Consider the 15 films that contain cobalt in the table below, whose work function and net spin moment per atom have been obtained from r2SCAN calculations run in VASP 6.6.1. The calculations were done on structures relaxed beforehand with a separate method, PBEsol.

| crystal | crystal structure | film | work function (eV) | net moment per atom (μB) |
|---|---|---|---|---|
| FeCo(110) | Cmme | 9.1 Å | 4.310 | 2.29 |
| CoSn(10-10) | P6/mmm | 6.0 Å | 4.369 | 0.55 |
| CoCu2(100) | I4/mmm | 6.1 Å | 4.402 | 0.60 |
| SrCo2P2(101) | I4/mmm | 3.5 Å | 4.444 | 0.40 |
| MnCo(110) | CsCl type | 7.9 Å | 4.537 | 2.30 |
| CoPd(001) | C2/m | 17.5 Å | 4.537 | 1.17 |
| Co2Ni(110) | I4/mmm | 8.6 Å | 4.548 | 1.50 |
| AlCo(001) | P2_13 | 6.8 Å | 4.577 | 0.43 |
| TiCoO3(0001) | R-3 | 13.8 Å | 4.584 | 0.60 |
| CoNi(110) | P4/mmm | 6.9 Å | 4.614 | 1.32 |
| CoNi6(100) | C2/m | 9.9 Å | 4.620 | 0.89 |
| Co2Ni2PtRu(001) | – | 10 Å, Ru at the surface | 4.913 | 1.30 |
| Co3Pt(111) | Cu3Au type | 6.2 Å | 5.018 | 1.56 |
| CoNi2Pt2(010) | Imm2 | 7.2 Å | 5.079 | 0.88 |
| CoPt(001) | – | 9 Å, Pt at the surface | 5.087 | 1.25 |

The net spin moment per atom is largest for MnCo(110), at 2.30 μB, and smallest for SrCo2P2(101), at 0.40 μB. No clear connection between the net spin moment per atom and the work function can be read from these values.